This table holds the lattice parameter a and band gap on the k-point mesh that I calculated for 14 crystals of space group P6_3/mmc that contain fluorine. The calculations were done with PBE+U in VASP. Zero stands for any gap under 0.1 eV. I derived the mean atomic mass from each formula. It is not a calculated result.

| crystal | a (Å) | gap on the k-point mesh (eV) | mean atomic mass (u) |
|---|---|---|---|
| Cs3Co2F9 | 6.42 | 1.9 | 49 |
| Cs3Fe2CoF9 | 6.25 | 2.7 | 49 |
| CsK2V2F9 | 6.21 | 2.3 | 35 |
| CsRb2Fe3F9 | 6.20 | 3.6 | 43 |
| Cs2KCr2F9 | 6.20 | 4.0 | 41 |
| Cs2KNi2F9 | 6.16 | 2.5 | 42 |
| Rb3Co2F9 | 6.13 | 1.8 | 39 |
| Rb3ZnFe2F9 | 6.09 | 2.8 | 40 |
| Rb3Ni2F9 | 6.06 | 2.4 | 39 |
| Rb3Mg2FeF9 | 6.02 | 4.1 | 35 |
| RbNiF3 | 5.92 | 5.6 | 40 |
| Rb3MgNi2F9 | 5.92 | 5.8 | 38 |
| K3Co2F9 | 5.92 | 1.8 | 29 |
| RbNa2Ni3F9 | 5.75 | 5.3 | 32 |

I find the largest lattice parameter a for Cs3Co2F9 (6.42 Å) and the smallest for RbNa2Ni3F9 (5.75 Å). As a rule, the mean atomic mass is higher where the lattice parameter a is larger, though not in every case. This does not hold for CsK2V2F9 and Rb3ZnFe2F9. Although CsK2V2F9 has the larger lattice parameter a (6.21 Å against 6.09 Å), its mean atomic mass of 35 u is lower than that of Rb3ZnFe2F9, 40 u. Averaged over the 6 crystals that contain caesium, the lattice parameter a is 6.24 Å, against 5.98 Å for the remaining ones. The series K3Co2F9 5.92 Å, Rb3Co2F9 6.13 Å, Cs3Co2F9 6.42 Å shows the lattice parameter a rising at each step down the group.